Lattice parameter c, density and Fermi velocity across crystals of the WC type

This table holds lattice parameter c, density and Fermi velocity for 18 crystals of the WC type, all calculated in VASP at the r2SCAN level.

| crystal | c (Å) | density (g/cm³) | mean Fermi velocity (×10⁵ m/s) |
|---|---|---|---|
| YZr | 5.37 | 5.4 | 2.780 |
| HfAl | 4.81 | 8.8 | 4.097 |
| ZrGa | 4.67 | 6.7 | 3.425 |
| TiCu | 4.51 | 6.5 | 2.927 |
| IrRu | 4.34 | 17.5 | 5.388 |
| LiRh | 4.32 | 7.0 | 4.571 |
| CuPt | 4.30 | 15.7 | 8.090 |
| NiMo | 4.28 | 9.7 | 4.538 |
| NbCo | 4.25 | 8.7 | 3.349 |
| FeNi | 4.13 | 8.6 | 3.740 |
| BeAl | 4.05 | 2.4 | 12.369 |
| MnFe | 3.90 | 9.1 | 3.524 |
| WS | 3.37 | 12.4 | 5.788 |
| NbS | 3.31 | 6.7 | 5.780 |
| VSe | 3.25 | 7.0 | 3.030 |
| AlP | 3.02 | 2.9 | 12.345 |
| WB | 3.01 | 14.2 | 4.422 |
| VC | 2.66 | 5.6 | 3.703 |

In this set, Fermi velocity does not follow density in any clear way. For the 3 crystals that contain aluminium, the mean density comes to 4.7 g/cm³. The other crystals give 9.4 g/cm³. IrRu has the highest density, 17.5 g/cm³. BeAl has the lowest, 2.4 g/cm³.